## Distance to the site's neighbours, change in volume per atom and density of states near the Fermi level of point defects in crystals that contain cobalt

This table covers 14 point defects in crystals that contain cobalt. For each one it gives the distance to the site's neighbours, change in volume per atom and density of states near the Fermi level. We calculated these with PBEsol, using the unnamed plane-wave code.

```
crystal,crystal structure,defect,mean distance to neighbours (Å),change in volume (%),DOS within 0.4 eV of the Fermi level (states/eV per atom)
TaCo2,cubic Laves,"Hf-doped, cell of 24 atoms",2.817,0.803,1.4
FeCoNi,P3m1,"Zn-doped, cell of 27 atoms",2.493,0.441,1.2
Fe6Co3Ni2Pd,Cmmm,16.7% Ru,2.509,0.728,1.1
Co,hcp,2.78% Zn,2.484,0.576,1.0
Co2Si,Pnma,"Ni-doped, cell of 24 atoms",2.497,0.279,0.9
FeCoB,Fmmm,"Mn-doped, cell of 36 atoms",2.442,-0.140,0.9
Al3CoNi2,P-3m1,25% Au,2.607,6.260,0.5
ZrCoF6,Fm-3m,"Sc-doped, cell of 32 atoms",2.041,-1.872,0.5
MnCo2Si,Heusler,"Hg-doped, cell of 32 atoms",2.554,2.113,0.4
Co2NiIrSi4,Pm,"Fe-doped, cell of 32 atoms",2.279,-0.514,0.4
CoSi2,fluorite,"Ni-doped, cell of 48 atoms",2.311,-0.052,0.4
Al2CoAg,P4/mmm,"Pb-doped, cell of 32 atoms",2.647,3.044,0.4
Co3NiSi8,Cmmm,12.5% Ge,2.345,1.847,0.3
CoNi2Si6,Immm,"Al-doped, cell of 36 atoms",2.383,0.434,0.2
```

Hf-doped TaCo2 has the largest distance to the site's neighbours in the table, at 2.817 Å. Sc-doped ZrCoF6 has the smallest distance to the site's neighbours, at 2.041 Å. The change in volume per atom and the distance to the site's neighbours tend to rise together. A crystal with a larger change in volume per atom usually has a larger distance to the site's neighbours too. Compare Co3NiSi8 with 12.5% Ge with Ni-doped Co2Si. The change in volume per atom is larger for Co3NiSi8 with 12.5% Ge (1.847 %) than for Ni-doped Co2Si (0.279 %). But the distance to the site's neighbours of Co3NiSi8 with 12.5% Ge (2.345 Å) is smaller than that of Ni-doped Co2Si (2.497 Å).